Films with (100) faces: mean nearest-neighbour distance, electron affinity, ionisation energy and minimum direct gap

Each row of the table belongs to one of 8 films with (100) faces and shows its mean nearest-neighbour distance, electron affinity, ionisation energy and minimum direct gap, as Quantum ESPRESSO 7.5 calculates them with LDA.

```
crystal       crystal structure    film  mean nearest-neighbour distance (Å)  electron affinity (eV)  ionisation energy (eV)  minimum direct gap (eV)
Al2O3(100)                 C2/m  17.0 Å                                1.778                   2.626                   7.083                    4.681
PbClF(100)               P4/nmm   4.0 Å                                2.451                   3.473                   7.121                    3.763
GaIn2P3(100)               Imm2   4.0 Å                                2.344                   3.926                   5.575                    1.777
ZnO(100)               P4_2/mnm   5.6 Å                                1.843                   4.232                   5.671                    1.439
Cd2SeS(100)              Pmn2_1   6.2 Å                                2.478                   4.322                   6.108                    1.786
ZrTiO4(100)                P2_1   9.7 Å                                1.931                   5.030                   7.545                    2.515
SiGeO4(100)              Pmn2_1   8.3 Å                                1.739                   5.808                   7.098                    1.290
ZnHgF4(100)                Cmmm  14.0 Å                                2.043                   6.876                   8.133                    1.280
```

The mean nearest-neighbour distance ranges from 1.739 Å for SiGeO4(100) to 2.478 Å for Cd2SeS(100). In this table, the minimum direct gap and the mean nearest-neighbour distance show no clear relation.